## Lead-doped crystals that contain silicon compared by substitution energy and gap between filled and empty levels

Here are 6 lead-doped crystals that contain silicon with their substitution energy and gap between filled and empty levels, all calculated with r2SCAN in VASP 6.6.1.

| crystal | crystal structure | defect | substitution energy (eV) | gap between filled and empty levels (eV) |
|---|---|---|---|---|
| SiO2 | P4_12_12 | Pb-doped, cell of 24 atoms | 7.764 | 3.1 |
| Sc2Si2O7 | C2/m | Pb-doped, cell of 33 atoms | 7.680 | 0.5 |
| In2Si2O7 | C2/m | Pb-doped, cell of 33 atoms | 2.564 | 0.4 |
| SrSi2 | P4_132 | Pb-doped, cell of 24 atoms | 0.685 | 0.0 |
| Ag2SiTe3 | Cmc2_1 | Pb-doped, cell of 36 atoms | 0.514 | 0.0 |
| GaCuSiO4 | Cc | Pb-doped, cell of 42 atoms | 0.370 | 0.0 |

On the whole, the gap between filled and empty levels rises with the substitution energy: where the substitution energy is higher, the gap between filled and empty levels tends to be larger too. Compare Pb-doped SiO2 and Pb-doped Sc2Si2O7. Their substitution energy is nearly equal, 7.764 eV against 7.680 eV, yet the gap between filled and empty levels is 3.1 eV for the one and 0.5 eV for the other.